# Table of maximum zone-centre phonon frequency without LO shift, elastic constant C11, elastic constant C33 and minimum optical phonon frequency for crystals that contain silicon

Listed are 17 crystals that contain silicon with their maximum zone-centre phonon frequency without LO shift, elastic constant C11, elastic constant C33 and minimum optical phonon frequency, as calculated in UPET with PET-OMat-S.

```
crystal             max. phonon at Γ, no LO shift (cm⁻¹)  C11 (GPa)  C33 (GPa)  min. optical phonon at Γ (cm⁻¹)
HfVSiC (P4/mmm)                                   504.39      203.1        454                          -225.57
Li6Si2B (P-62m)                                   471.58      106.6        199                          -100.94
Si7Pb3 (I-4m2)                                    491.38       85.5         86                            17.55
Si6Ge7Sn2C (P3m1)                                 694.66      107.2        153                            18.11
Si2Ge3Sn3 (P3m1)                                  357.72       83.3        104                            29.43
CoPt2IrSi8 (R3m)                                  382.93      199.9        208                            31.33
Si4Ge4SnC (R3m)                                   717.25      109.2        153                            40.41
Si5Ge3Sn3C5 (R3m)                                 746.95      177.7        238                            41.63
Hf6AlSiC4 (P-6m2)                                 625.94      324.2        318                            42.93
Ni2Pd2SiGe (P-6m2)                                307.56       74.3        238                            53.09
W2SiC (R-3m)                                      642.63      288.8        348                            89.45
CoNi2W2Si4 (P3m1)                                 364.59      220.7        253                            95.38
Ni2PtIrSi2 (P3m1)                                 389.91      303.6        162                            97.71
ZrSi2C3 (I-4m2)                                   784.36      355.9        297                           173.68
Ti2SiC (R-3m)                                     629.83      281.2        304                           198.16
NbSiC2 (P-4m2)                                    700.49      295.5        301                           201.55
Si2GeC3 (I-4m2)                                   820.82      445.3        346                           232.57
```

On the whole, a higher elastic constant C11 went with a higher minimum optical phonon frequency in this table. The comparison of HfVSiC with Ni2Pd2SiGe ran the other way. With 203.1 GPa against 74.3 GPa, HfVSiC had the higher elastic constant C11, yet its minimum optical phonon frequency of -225.57 cm⁻¹ was lower than the 53.09 cm⁻¹ of Ni2Pd2SiGe. A similar elastic constant C11 (203.1 GPa for HfVSiC, 199.9 GPa for CoPt2IrSi8) did not mean a similar minimum optical phonon frequency, which came out as -225.57 cm⁻¹ and 31.33 cm⁻¹. In elastic constant C11, the table spanned 74.3 GPa (Ni2Pd2SiGe) to 445.3 GPa (Si2GeC3). In the table of phonon frequencies, a negative entry marked an imaginary frequency, which showed that the structure was not stable in this form.